Mean nearest-neighbour distance, ionisation energy and minimum direct gap of films with (001) faces that contain silicon

We worked through 9 films with (001) faces that contain silicon in VASP, computing the mean nearest-neighbour distance, ionisation energy and minimum direct gap of each with PBEsol, and the results went into the table below.

```
crystal	crystal structure	film	mean nearest-neighbour distance (Å)	ionisation energy (eV)	minimum direct gap (eV)
SiO2(001)	C2/c	3.4 Å	1.677	8.414	4.779
ZnSiO3(001)	C2/m	11.0 Å	1.770	7.655	2.871
Al2Si2O7(001)	–	9 Å, Al at the surface	1.643	6.964	4.810
Si5Se2O8(001)	–	9 Å, Se at the surface	1.681	6.477	2.425
Si2Te3O10(001)	–	9 Å, Si at the surface	1.724	6.440	3.342
SiGeO4(001)	P-42_1m	16.8 Å	1.797	6.344	1.010
MgSiO3(001)	C2/m	16.5 Å	1.699	6.083	2.775
SiN2(001)	Pa-3	4.4 Å	1.582	5.725	2.916
SrCaSi(001)	Pnma	18.0 Å	3.044	2.519	0.316
```

SrCaSi(001) stood out with the largest mean nearest-neighbour distance of the set, 3.044 Å, and SiN2(001) with the smallest mean nearest-neighbour distance, 1.582 Å. There was a rough trend the other way round: a larger minimum direct gap tended to come with a smaller mean nearest-neighbour distance. Take SiO2(001) and SiN2(001). SiO2(001) had a larger minimum direct gap (4.779 eV vs. 2.916 eV) but a larger mean nearest-neighbour distance (1.677 Å vs. 1.582 Å), which went against the trend.